**The band gap and lattice parameter c of crystals of space group P-62m that contain nitrogen from calculation**

Table 1 lists the band gap and lattice parameter c of 8 crystals of space group P-62m that contain nitrogen. I calculated all values with LDA in CP2K.

```
crystal      band gap (eV)  c (Å)
AlBN2                  2.4  6.290
B6PN5                  0.9  6.619
B6AsN5                 0.7  6.633
AlGa2B3P3N3            0.2  6.680
Al2GaB3P3N3            0.2  6.650
BSbN2                  0.0  5.601
ScBN2                  0.0  5.183
B6SbN5                 0.0  6.620
```

Of the crystals in the table, AlGa2B3P3N3 has the largest lattice parameter c, 6.680 Å, and ScBN2 has the smallest, 5.183 Å. Knowing the lattice parameter c of a crystal here gives no clear indication of its band gap.

Of the crystals in the table, 3 contain phosphorus. Their lattice parameter c averages 6.650 Å, against 6.065 Å for all others. The lattice parameter c does not vary monotonically along the series B6PN5 6.619 Å, B6AsN5 6.633 Å, B6SbN5 6.620 Å, in which a single element moves down its group.

The band gaps reported here were obtained with LDA, which usually underestimates band gaps compared with experiment.